Table of density and volume per atom for crystals with the hcp structure

Each row of the table is one of 6 crystals with the hcp structure, with its density and volume per atom as obtained from BLYP+D3(BJ) calculations in VASP 6.6.1.

```
crystal	density (g/cm³)	volume per atom (Å³)
Pd	11.8	14.9
Os	22.0	14.3
Zr	6.9	21.8
In	7.0	27.1
Ta	16.7	18.0
Re	20.8	14.9
```

The two ends of the density column are Os, whose value of 22.0 g/cm³ is the highest, and Zr, whose value of 6.9 g/cm³ is the lowest. The density mostly runs against the volume per atom, so that a larger volume per atom tends to come with a lower density. Zr and In are one counterexample. The volume per atom of In (27.1 Å³) is larger than that of Zr (21.8 Å³), but the density of In (7.0 g/cm³) is higher than that of Zr (6.9 g/cm³).